The band gaps of crystals that contain oxygen from calculation

The 10 crystals that contain oxygen in the table were treated with PBEsol0 in VASP, and their band gaps are given as calculated. Structural relaxation preceded these calculations and used r2SCAN. The mean atomic mass requires no calculation, since the formula alone fixes it.

```
crystal    structure  mean atomic mass (u)  band gap (eV)
La2ScAlO6       C2/m                    45          6.128
TaAsO5          C2/c                    48          5.956
ZrO2        fluorite                    41          5.712
La2YAlO6       P-6m2                    49          5.600
La2LuAlO6      P-6m2                    58          5.505
BaTiO3           R3m                    47          4.447
La2AlBiO6       C2/m                    61          4.131
TiNbSbO6         P-1                    40          4.017
Na4PbO3           Cc                    43          3.684
La2YScO6       P-3m1                    51          3.660
```

Knowing the band gap of a crystal in this set says little about its mean atomic mass.